# Calculated maximum shift of a host atom, defect formation energy and outward shift of the neighbours of point defects in crystals that contain aluminium

The maximum shift of a host atom, defect formation energy and outward shift of the neighbours of 10 point defects in crystals that contain aluminium were calculated with PET-OMat-S in UPET 0.3.1, and the results are collected in the following table.

| crystal | crystal structure | defect | max. shift of a host atom (Å) | defect formation energy (eV) | mean outward shift of neighbours (Å) |
|---|---|---|---|---|---|
| MgAlMo4 | C2/m | Mo-on-Mg antisite, cell of 36 atoms | 0.13 | -0.58 | -0.036 |
| Al5As4P | I-4 | As-on-Al antisite (next to 3 As and 1 P), cell of 30 atoms | 0.16 | 2.21 | 0.135 |
| Ta2NbAl9 | C2/m | Ta vacancy, cell of 35 atoms | 0.16 | 2.03 | -0.033 |
| Al2GaInO6 | R3 | Ga-on-In antisite, cell of 40 atoms | 0.16 | -0.73 | -0.106 |
| TaNb3Al4O16 | Immm | Nb-on-Al antisite (site 2 of 2), cell of 24 atoms | 0.17 | 1.49 | 0.054 |
| AlGaIn2Sb4 | P-4m2 | Ga-on-Sb antisite (next to 2 Ga and 2 In), cell of 32 atoms | 0.19 | 0.99 | -0.166 |
| AlGa2AsN2 | P3m1 | As vacancy, cell of 23 atoms | 0.35 | -0.65 | -0.275 |
| AlGa5As4P2 | R3 | As vacancy (next to 1 Al and 3 Ga), cell of 23 atoms | 0.41 | 2.97 | -0.207 |
| Al2Ga3Sb3As2 | R3m | Al vacancy (next to 3 As and 1 Sb), cell of 29 atoms | 0.46 | 2.95 | -0.121 |
| AlGaInSb3 | P3m1 | Sb vacancy (next to 3 Al and 1 Ga), cell of 23 atoms | 0.89 | 2.97 | -0.184 |

Broadly speaking, the crystals with a larger outward shift of the neighbours are those with a smaller maximum shift of a host atom, though the link is a tendency rather than a rule. The As-on-Al antisite in Al5As4P and the Mo-on-Mg antisite in MgAlMo4 go against this tendency. The As-on-Al antisite in Al5As4P has the larger outward shift of the neighbours (0.135 Å against -0.036 Å), yet its maximum shift of a host atom is larger: 0.16 Å against 0.13 Å.

Likewise, the Nb-on-Al antisite in TaNb3Al4O16 has a larger outward shift of the neighbours than the Ga-on-In antisite in Al2GaInO6 (0.054 Å versus -0.106 Å), but its maximum shift of a host atom is larger, with 0.17 Å for the Nb-on-Al antisite in TaNb3Al4O16 compared with 0.16 Å for the Ga-on-In antisite in Al2GaInO6. If we split the table, the 6 crystals that contain gallium come to a mean outward shift of the neighbours of -0.176 Å, and the remaining ones to 0.030 Å.

In what follows the defects are neutral, and the energies assume that atoms are exchanged with the pure elements.